For 8 crystals of space group P-3m1 that contain tin, we collect here the mean nearest-neighbour distance, formation energy and density as calculated with PBEsol using GPAW.

| crystal | mean nearest-neighbour distance (Å) | formation energy (eV/atom) | density (g/cm³) |
|---|---|---|---|
| Mg2SnO4 | 1.98 | −2.1439 | 4.6 |
| Ba3Ru2SnO9 | 2.17 | −1.9605 | 7.4 |
| Cu5AgSn6 | 2.60 | −0.0618 | 8.3 |
| CuAu2Sn3 | 2.71 | −0.1869 | 10.7 |
| Zn2SnTe2Se | 2.81 | −0.2528 | 6.9 |
| Ge2SnTe2Se | 2.91 | −0.1907 | 6.4 |
| Cd2SnTe2Se | 2.94 | −0.3299 | 7.1 |
| Hg2SnTe2Se | 2.96 | −0.1820 | 8.9 |

Looking down the table, the crystals with a higher formation energy mostly show a higher density as well. Not every crystal follows this pattern. Compare Ge2SnTe2Se and Ba3Ru2SnO9, whose formation energy values are −0.1907 eV/atom and −1.9605 eV/atom, respectively. Although the formation energy of Ge2SnTe2Se is higher, its density (6.4 g/cm³) is lower than that of Ba3Ru2SnO9 (7.4 g/cm³). Splitting the table helps here: the 4 crystals that contain selenium average −0.2389 eV/atom in formation energy, the remaining ones −1.0883 eV/atom.